We calculated the mean nearest-neighbour distance, effective electron mass and Young's modulus of 9 crystals of four elements with r2SCAN, using the unnamed code. The table collects the results.

\begin{tabular}{lrrrr}
\hline
crystal & structure & mean nearest-neighbour distance (Å) & electron mass (mₑ) & Young's modulus (GPa) \\
\hline
K3PSe2S2 & Fmm2 & 2.501 & 0.838 & 20.6 \\
AlGaInAs3 & C222\_1 & 2.493 & 0.070 & 98.1 \\
Zn2CdHgS4 & P3m1 & 2.404 & 0.144 & 61.0 \\
Ga2CuPSe2 & I-4m2 & 2.379 & 0.094 & 98.3 \\
LaY2H6F3 & R-3m & 2.176 & 0.364 & 79.5 \\
K2TaSbO6 & Fm-3m & 2.151 & 0.361 & 322.2 \\
Ba2TiPbO6 & P4mm & 2.145 & 0.429 & 193.6 \\
BaCaTi2O6 & Fm-3m & 2.127 & 0.613 & 293.9 \\
ScIn2Cu3O6 & C2/m & 1.910 & 0.621 & 111.3 \\
\hline
\end{tabular}

Crystals with a higher Young's modulus mostly have a smaller mean nearest-neighbour distance. Compare K2TaSbO6 and ScIn2Cu3O6. The Young's modulus of K2TaSbO6 is higher, 322.2 GPa against 111.3 GPa, but its mean nearest-neighbour distance is larger: 2.151 Å against 1.910 Å.